The table lists 10 crystals that contain magnesium with their density and band gap. All values were calculated with PBE in VASP 6.6.1.

| crystal | structure | density (g/cm³) | band gap (eV) |
|---|---|---|---|
| MgSn4N | P6/mmm | 6.1 | 0.0 |
| Mg2CdO3 | P-3m1 | 5.3 | 1.9 |
| DyMgF | P4/mmm | 5.0 | 0.0 |
| Mg3CdSe4 | R-3m | 4.8 | 1.0 |
| Mg2Zr3 | Pm-3m | 4.0 | 0.0 |
| Mg3BeTe4 | P-43m | 3.9 | 2.3 |
| MgSiH2O4 | Pm | 3.3 | 4.7 |
| MgC | Cmcm | 2.9 | 0.0 |
| Mg2ZnS3 | Pmm2 | 2.9 | 0.2 |
| Mg2SO | P-4m2 | 2.4 | 1.5 |

Split the table in two. The 3 crystals that contain oxygen have a mean band gap of 2.7 eV. The remaining ones average 0.5 eV. The band gap does not follow the density in any clear way here.